What follows is a table of 15 crystals of space group P-6m2 together with their bulk modulus and elastic constant C33. The values are not measured but calculated, using PBEsol as implemented in the unnamed code.

| crystal | bulk modulus (GPa) | C33 (GPa) |
|---|---|---|
| WMo7N8 | 383.55 | 810.6 |
| TaMo3N4 | 374.22 | 799.8 |
| HfNb2WN4 | 333.67 | 611.2 |
| Zr2W3N5 | 326.18 | 640.6 |
| Ti3CrN4 | 295.50 | 695.5 |
| Mo2SiP | 224.71 | 443.8 |
| ZrNi6Si4 | 205.89 | 328.7 |
| TiNbAlC | 168.50 | 285.2 |
| Ga2AgAuO4 | 164.53 | 445.3 |
| TiAl2Rh | 138.16 | 265.1 |
| InCu6Sn | 129.11 | 227.7 |
| LaAlGa | 68.68 | 86.8 |
| Ba2Ag2BiP | 47.02 | 55.6 |
| K2ZnHgAs2 | 31.57 | 32.8 |
| Na2LiCuTe2 | 29.12 | 25.3 |

The bulk moduli range from 29.12 GPa for Na2LiCuTe2 up to 383.55 GPa for WMo7N8. The bulk modulus and the elastic constant C33 tend to go together: where the bulk modulus is higher, the elastic constant C33 is mostly higher as well. A departure from this tendency is seen for HfNb2WN4 and Ti3CrN4. Of the two, HfNb2WN4 has the higher bulk modulus, 333.67 GPa compared with 295.50 GPa, whereas its elastic constant C33, 611.2 GPa, is lower than the 695.5 GPa of Ti3CrN4. Among the 5 crystals that contain nitrogen, the bulk modulus is 342.62 GPa on average, while the remaining crystals give a mean of 120.73 GPa.